**Films with (100) faces: density of states near the Fermi level and work function**

Below are 12 films with (100) faces, each with its density of states near the Fermi level and work function as calculated with r2SCAN+rVV10 in the unnamed plane-wave code. Structure relaxation was done separately, with r2SCAN.

| crystal | crystal structure | film | DOS within 0.2 eV of the Fermi level (states/eV per atom) | work function (eV) |
|---|---|---|---|---|
| VO2(100) | Pnma | 18.5 Å | 0.3 | 6.0 |
| AgAu2Pt3(100) | C2 | 9.3 Å | 0.7 | 5.5 |
| Co2NiSi6(100) | I4/mmm | 7.5 Å | 0.5 | 5.2 |
| GaNiPdAs(100) | Pmn2_1 | 7.0 Å | 0.5 | 4.8 |
| CoIrSiGe(100) | P2_1 | 13.8 Å | 0.6 | 4.7 |
| Ti2NiPtSi2(100) | Pmn2_1 | 5.6 Å | 0.9 | 4.6 |
| HfCo4Ge6(100) | I-42m | 9.2 Å | 0.6 | 4.6 |
| NbAl5Ni2(100) | I4/mmm | 7.9 Å | 0.3 | 4.5 |
| InNiPdSb(100) | Pmn2_1 | 3.6 Å | 0.6 | 4.4 |
| AlCuAg(100) | Imm2 | 7.6 Å | 0.2 | 4.2 |
| LaNi2P2(100) | I4/mmm | 7.9 Å | 0.7 | 3.9 |
| Y2Ni2Ge(100) | Immm | 4.1 Å | 0.7 | 3.3 |

The work function ranges from 3.3 eV for Y2Ni2Ge(100) up to 6.0 eV for VO2(100). Between the density of states near the Fermi level and the work function there is no clear pattern here. Mean work function: 4.4 eV for the 7 crystals that contain nickel, 5.0 eV for all others.